# Computed volume per atom and formation energy in crystals that contain nickel

For 9 crystals that contain nickel, the volume per atom and formation energy were calculated with r2SCAN in the unnamed code, and the results are collected in the table.

```
crystal         structure  volume per atom (Å³)  formation energy (eV/atom)
CoNi2B3              Amm2                  7.80                      -0.257
NiPbC        half-Heusler                 15.48                       1.539
Co2Ni2Si7Ge          Fmm2                 12.90                      -0.369
SrNiCl6              R-3m                 24.36                      -1.370
NiPt7Si7Ge             Pm                 14.88                      -0.631
NiSi                 Pnma                 11.90                      -0.477
BaNiF6               R-3m                 13.47                      -2.777
LiNi2Sn           Heusler                 13.12                      -0.221
Ni3O4               Fd-3m                  9.25                      -0.967
```

No consistent pattern links the formation energy to the volume per atom in these data.